Computed maximum atomic spin moment, distance to the site's neighbours and gap between filled and empty levels for cobalt-doped crystals

We calculate the maximum atomic spin moment, distance to the site's neighbours and gap between filled and empty levels of 10 cobalt-doped crystals with r2SCAN, using the unnamed plane-wave code, and collect the results in the table below.

```json
[
  {"crystal": "CuBC4N4", "crystal structure": "P-43m", "defect": "Co-doped, cell of 40 atoms", "max. spin moment of an atom (μB)": 2.0, "mean distance to neighbours (Å)": 1.91, "gap between filled and empty levels (eV)": 0.00},
  {"crystal": "LiTaO3", "crystal structure": "R3c", "defect": "Co-doped, cell of 40 atoms", "max. spin moment of an atom (μB)": 2.5, "mean distance to neighbours (Å)": 1.93, "gap between filled and empty levels (eV)": 0.00},
  {"crystal": "Si", "crystal structure": "Cmcm", "defect": "Co-doped, cell of 60 atoms", "max. spin moment of an atom (μB)": 1.0, "mean distance to neighbours (Å)": 2.28, "gap between filled and empty levels (eV)": 0.30},
  {"crystal": "ZnS", "crystal structure": "P6_3mc", "defect": "Co-doped, cell of 32 atoms", "max. spin moment of an atom (μB)": 2.4, "mean distance to neighbours (Å)": 2.30, "gap between filled and empty levels (eV)": 1.70},
  {"crystal": "KFeSe2", "crystal structure": "C2/c", "defect": "Co-doped, cell of 32 atoms", "max. spin moment of an atom (μB)": 3.3, "mean distance to neighbours (Å)": 2.34, "gap between filled and empty levels (eV)": 0.46},
  {"crystal": "AlGaAg2S4", "crystal structure": "I-4", "defect": "Co-doped, cell of 40 atoms", "max. spin moment of an atom (μB)": 2.5, "mean distance to neighbours (Å)": 2.24, "gap between filled and empty levels (eV)": 0.14},
  {"crystal": "MgTe", "crystal structure": "wurtzite", "defect": "Co-doped, cell of 48 atoms", "max. spin moment of an atom (μB)": 2.5, "mean distance to neighbours (Å)": 2.64, "gap between filled and empty levels (eV)": 1.80},
  {"crystal": "RuSi", "crystal structure": "P2_13", "defect": "Co-doped, cell of 32 atoms", "max. spin moment of an atom (μB)": 1.2, "mean distance to neighbours (Å)": 2.65, "gap between filled and empty levels (eV)": 0.00},
  {"crystal": "AlGaO3", "crystal structure": "R-3", "defect": "Co-doped, cell of 40 atoms", "max. spin moment of an atom (μB)": 2.9, "mean distance to neighbours (Å)": 2.02, "gap between filled and empty levels (eV)": 0.00},
  {"crystal": "GaP", "crystal structure": "zinc blende", "defect": "Co-doped, cell of 54 atoms", "max. spin moment of an atom (μB)": 1.9, "mean distance to neighbours (Å)": 2.26, "gap between filled and empty levels (eV)": 0.00}
]
```

We find no clear connection between the maximum atomic spin moment and the gap between filled and empty levels of these crystals. Co-doped KFeSe2 has the largest maximum atomic spin moment in the table (3.3 μB), and Co-doped Si has the smallest maximum atomic spin moment (1.0 μB).